# Elastic constant C33, longitudinal speed of sound, transverse speed of sound and mean nearest-neighbour distance across crystals of space group R-3m

Each row is one of 11 crystals of space group R-3m. The columns give elastic constant C33, longitudinal speed of sound, transverse speed of sound and mean nearest-neighbour distance. Every value was calculated with PET-OMAD-S, using UPET.

| crystal | C33 (GPa) | longitudinal speed of sound (km/s) | transverse speed of sound (km/s) | mean nearest-neighbour distance (Å) |
|---|---|---|---|---|
| KScO2 | 194.69 | 7.2 | 4.221 | 2.277 |
| KLaO2 | 284.40 | 6.3 | 3.792 | 2.555 |
| KYO2 | 140.77 | 6.0 | 3.502 | 2.409 |
| Sr2BN2Cl | 74.01 | 4.5 | 2.103 | 2.022 |
| Mg7Te6Se | 87.69 | 4.3 | 2.528 | 2.911 |
| TaWGe2 | 179.46 | 4.2 | 1.643 | 2.560 |
| KN3 | 44.24 | 3.6 | 1.502 | 1.596 |
| Na4TlBrCl4 | 38.99 | 3.4 | 1.906 | 2.871 |
| GaInSb2 | 70.71 | 3.3 | 1.523 | 2.891 |
| SiPb3S8 | 82.42 | 3.2 | 1.767 | 2.471 |
| KPb3 | 52.60 | 1.9 | 1.022 | 3.343 |

The trend is positive. A higher transverse speed of sound usually comes with a higher longitudinal speed of sound. SiPb3S8 and KN3 form an exception. SiPb3S8 has a higher transverse speed of sound (1.767 km/s against 1.502 km/s). Its longitudinal speed of sound is lower all the same (3.2 km/s against 3.6 km/s). At the top of the transverse speed of sound range is KScO2, with 4.221 km/s. At the bottom is KPb3, with 1.022 km/s. Of the crystals listed, 3 contain oxygen. On average, their transverse speed of sound is 3.838 km/s. For the others it is 1.749 km/s. Along KScO2 4.221 km/s, KYO2 3.502 km/s, KLaO2 3.792 km/s, one element moves down a group. The transverse speed of sound neither rises nor falls all the way.